Calculated values of density, longitudinal speed of sound and elastic constant C44 follow for 17 crystals of space group P-43m. Method: LDA. Program: CP2K.

| crystal | density (g/cm³) | longitudinal speed of sound (km/s) | C44 (GPa) |
|---|---|---|---|
| Al3GaSb4 | 4.688 | 4.6 | 41.38 |
| Ga4P3N | 4.627 | 6.3 | 76.62 |
| Al4P3N | 2.628 | 8.4 | 76.07 |
| Ga4Sb3P | 5.475 | 4.5 | 46.50 |
| GaAl3As4 | 4.193 | 5.6 | 55.98 |
| Si3C5 | 3.368 | 13.1 | 288.46 |
| GaIn3As4 | 5.648 | 4.3 | 39.42 |
| Ge3Sn5 | 5.874 | 4.1 | 41.23 |
| SiGe7 | 5.176 | 5.4 | 69.32 |
| In3BN4 | 6.984 | 6.5 | 107.71 |
| GaIn3Sb4 | 5.805 | 3.7 | 29.77 |
| Si7Sn | 3.118 | 7.3 | 69.26 |
| Cd3HgS4 | 5.646 | 4.0 | 26.41 |
| Al4SbAs3 | 3.969 | 5.5 | 50.74 |
| Cd3HgTe4 | 6.468 | 3.2 | 21.16 |
| Zn4SeS3 | 4.660 | 5.3 | 49.53 |
| Al4As3P | 3.476 | 6.3 | 57.40 |

Of the crystals listed, Si3C5 has the highest longitudinal speed of sound (13.1 km/s). The lowest belongs to Cd3HgTe4 (3.2 km/s). The tendency is for the longitudinal speed of sound to be higher in crystals whose elastic constant C44 is higher. Not every pair follows the tendency. Ga4P3N has a higher elastic constant C44 than Si7Sn (76.62 GPa and 69.26 GPa), but its longitudinal speed of sound is lower (6.3 km/s and 7.3 km/s). Mean longitudinal speed of sound: 8.6 km/s for the 3 crystals that contain silicon, 5.2 km/s for the rest. Densities calculated with LDA are usually slightly too high, because the volumes are slightly too small.